For 15 films with (111) faces, the work function and mean nearest-neighbour distance were calculated in Quantum ESPRESSO at the PBE level and are listed below.

| crystal | crystal structure | film | work function (eV) | mean nearest-neighbour distance (Å) |
|---|---|---|---|---|
| Tl(111) | bcc | 9.2 Å | 3.32 | 3.309 |
| LaIn3(111) | Cu3Au type | 11.1 Å | 3.56 | 3.324 |
| LaPb3(111) | Cu3Au type | 8.6 Å | 3.66 | 3.442 |
| Mo(111) | – | 13 Å, Mo at the surface | 3.99 | 2.618 |
| Al(111) | fcc | 11.7 Å | 4.09 | 2.854 |
| W(111) | bcc | 7.4 Å | 4.28 | 2.608 |
| MnZn3(111) | Cu3Au type | 4.4 Å | 4.29 | 2.598 |
| VAg3(111) | Cu3Au type | 9.5 Å | 4.34 | 2.859 |
| Ti(111) | fcc | 9.5 Å | 4.51 | 2.766 |
| HfRh3(111) | Cu3Au type | 4.5 Å | 4.55 | 2.655 |
| Al3Pd2Ge(111) | – | 14 Å, Ge at the surface | 4.67 | 2.547 |
| Ni3Pd(111) | Cu3Au type | 8.4 Å | 5.02 | 2.526 |
| FeNi3(111) | Cu3Au type | 6.1 Å | 5.02 | 2.472 |
| CoSi2(111) | fluorite | 15.5 Å | 5.08 | 2.308 |
| Pd(111) | fcc | 6.8 Å | 5.24 | 2.791 |

As a general tendency, a larger work function goes with a smaller mean nearest-neighbour distance in this table. One exception: Pd(111) has the larger work function (5.24 eV against 4.29 eV for MnZn3(111)), yet its mean nearest-neighbour distance (2.791 Å) is larger than that of MnZn3(111) (2.598 Å).